## Table of outward shift of the neighbours, maximum shift of a host atom and defect formation energy for point defects in crystals that contain lithium

This section reports calculated values of the outward shift of the neighbours, maximum shift of a host atom and defect formation energy for 9 point defects in crystals that contain lithium. All calculations were carried out in SevenNet at the SevenNet-l3i5 level.

| crystal | crystal structure | defect | mean outward shift of neighbours (Å) | max. shift of a host atom (Å) | defect formation energy (eV) |
|---|---|---|---|---|---|
| Li3AlGa2O6 | Cm | O vacancy (site 2 of 4), cell of 35 atoms | 0.158 | 0.381 | 2.74 |
| LiIn | CsCl type | In-on-Li antisite, cell of 32 atoms | 0.118 | 0.118 | 0.34 |
| LiTi2O4 | spinel | O vacancy, cell of 27 atoms | 0.112 | 0.283 | 5.71 |
| Li3Ag | Fm-3m | Li-on-Ag antisite, cell of 32 atoms | 0.105 | 0.105 | 0.19 |
| LiAlO2 | R-3m | Al-on-Li antisite, cell of 64 atoms | 0.096 | 0.160 | 5.72 |
| Li4Mg2SiSn | Cmm2 | Mg-on-Li antisite (site 1 of 5), cell of 32 atoms | 0.095 | 0.244 | 0.76 |
| LiTaO3 | R3c | Ta-on-Li antisite, cell of 40 atoms | -0.030 | 0.158 | 3.86 |
| Li | bcc | Li vacancy, cell of 53 atoms | -0.257 | 0.257 | 0.37 |
| CsLiH4SO5 | Cm | O vacancy (site 1 of 4), cell of 23 atoms | -0.681 | 0.868 | 3.75 |

For the crystals considered here, the maximum shift of a host atom and the outward shift of the neighbours vary largely independently of each other. Of all crystals listed, the O vacancy in Li3AlGa2O6 shows the largest outward shift of the neighbours (0.158 Å). At the other end of the range stands the O vacancy in CsLiH4SO5, with -0.681 Å. The defects are neutral, and their energies are for atoms exchanged with the pure elements.